On the mean nearest-neighbour distance and work function of films that contain tantalum

Calculations with optB88-vdW in CP2K yield the mean nearest-neighbour distance and work function for 6 films that contain tantalum. These values make up the table.

\begin{tabular}{lrrr}
\hline
crystal & film & mean nearest-neighbour distance (Å) & work function (eV) \\
\hline
Hf2Ta4V3C9(001) & 14 Å, Hf at the surface & 2.1352 & 3.55 \\
Ta4Nb2V3C9(001) & 14 Å, Nb at the surface & 2.1322 & 4.03 \\
Ta2VC3(001) & 14 Å, Ta at the surface & 2.1361 & 4.33 \\
Ta3Nb2C5(110) & 8 Å, Nb at the surface & 2.0492 & 4.34 \\
TaC(110) & 8 Å, Ta at the surface & 2.0385 & 4.49 \\
Ta4V3Mo2C9(001) & 14 Å, Mo at the surface & 2.1214 & 4.63 \\
\hline
\end{tabular}

As a rule, a larger mean nearest-neighbour distance goes with a smaller work function, though the rule need not hold for every pair. Ta2VC3(001) and Hf2Ta4V3C9(001) form an exception. The mean nearest-neighbour distance of Ta2VC3(001) (2.1361 Å) is larger than that of Hf2Ta4V3C9(001) (2.1352 Å). Even so, the work function of Ta2VC3(001) (4.33 eV) is larger than that of Hf2Ta4V3C9(001) (3.55 eV).

At 4.63 eV, the work function of Ta4V3Mo2C9(001) is the largest in the table. At the other end stands Hf2Ta4V3C9(001), with 3.55 eV. Hf2Ta4V3C9(001) and Ta2VC3(001) match closely in mean nearest-neighbour distance, at 2.1352 Å and 2.1361 Å respectively. Their work functions, 3.55 eV and 4.33 eV, do not.